### Maximum shift of a host atom, gap between filled and empty levels and defect formation energy for a set of point defects in crystals that contain indium

Here are calculated values for 8 point defects in crystals that contain indium, covering maximum shift of a host atom, gap between filled and empty levels and defect formation energy, obtained with PBE using the unnamed plane-wave code.

| crystal | crystal structure | defect | max. shift of a host atom (Å) | gap between filled and empty levels (eV) | defect formation energy (eV) |
|---|---|---|---|---|---|
| GaIn3N4 | P-43m | In interstitial, cell of 33 atoms | 2.19 | 0.0 | 5.63 |
| Sc2GaInN4 | P3m1 | Sc interstitial, cell of 33 atoms | 1.79 | 0.0 | 2.53 |
| MgAlInO4 | R3m | Al vacancy, cell of 27 atoms | 0.38 | 0.0 | 11.22 |
| InCuO2 | R-3m | In-on-Cu antisite, cell of 28 atoms | 0.20 | 0.2 | 0.11 |
| YSc2Al2InN6 | P1 | In-on-Sc antisite (site 1 of 2), cell of 36 atoms | 0.13 | 2.4 | 3.64 |
| Sc4In3N7 | C2/m | In-on-Sc antisite (site 1 of 2), cell of 28 atoms | 0.08 | 1.7 | 4.45 |
| AlGaIn2N4 | Pm | Al-on-Ga antisite, cell of 32 atoms | 0.06 | 0.9 | -1.83 |
| AlInP2 | P-4m2 | P-on-Al antisite, cell of 32 atoms | 0.05 | 0.5 | 3.00 |

The 3 crystals that contain scandium have a mean gap between filled and empty levels of 1.4 eV, against 0.3 eV for the rest. On the whole, a larger gap between filled and empty levels goes along with a smaller maximum shift of a host atom in this set. This does not hold for the In-on-Sc antisite in YSc2Al2InN6 and the P-on-Al antisite in AlInP2: the gap between filled and empty levels of the In-on-Sc antisite in YSc2Al2InN6 is larger (2.4 eV compared with 0.5 eV), but its maximum shift of a host atom is larger, 0.13 Å against 0.05 Å.